**Calculated change in volume per atom and distance to the site's neighbours of point defects in crystals that contain tantalum**

The table that follows reports the change in volume per atom and distance to the site's neighbours of 16 point defects in crystals that contain tantalum, each calculated with SevenNet-l3i5 in SevenNet.

```
crystal     crystal structure                                                             defect  change in volume (%)  mean distance to neighbours (Å)
Ba3SrTa2O9             P6_3/m                                          S-doped, cell of 30 atoms                   1.3                           2.6560
TaWMoP3                  P3m1                                         As-doped, cell of 24 atoms                   0.4                           2.5552
TaNb3P4                    Cm                                                           11.1% Ti                  -0.3                           2.5271
TaNb3PN3                   Pm                                          O-doped, cell of 32 atoms                   0.0                           2.3744
Hf2TaNbN4               P-6m2                                         Na-doped, cell of 32 atoms                  -0.4                           2.3214
ZrTaCN                    R3m                 14.3% Nb, +4.5% biaxial strain in the (0001) plane                   0.1                           2.3163
KTaO3                  P4/mmm  Cl-doped, −1% biaxial strain in the (001) plane, cell of 30 atoms                   3.2                           2.3106
HfTa3C4                 Pm-3m                                          B-doped, cell of 32 atoms                   0.6                           2.2959
TaNbCN                   P3m1                                                             25% Zr                   1.4                           2.2928
TaMoC2                  P-6m2                                         Nb-doped, cell of 36 atoms                   0.0                           2.2591
YScTa2O8                   P2                                                            6.25% F                   1.3                           2.2453
ZrTa4C5                  C2/m                                         Ti-doped, cell of 30 atoms                  -0.6                           2.2372
Ta2WMoN4                P-6m2                                         Nb-doped, cell of 32 atoms                  -0.1                           2.2234
K2TaBiO6                Fm-3m                                          F-doped, cell of 30 atoms                   2.9                           2.2040
Ta3Al3N8                 R-3m                                          C-doped, cell of 28 atoms                   0.8                           2.0867
TaBiSN2                 P-6m2                                         Si-doped, cell of 30 atoms                  -1.4                           1.7436
```

Of all the entries, S-doped Ba3SrTa2O9 reaches the largest distance to the site's neighbours, 2.6560 Å, whereas Si-doped TaBiSN2 shows the smallest, 1.7436 Å. Sorting the crystals by change in volume per atom brings no visible order to their distance to the site's neighbours. Averaged over the 3 crystals that contain phosphorus, the distance to the site's neighbours is 2.4856 Å, compared with 2.2456 Å for the remaining ones.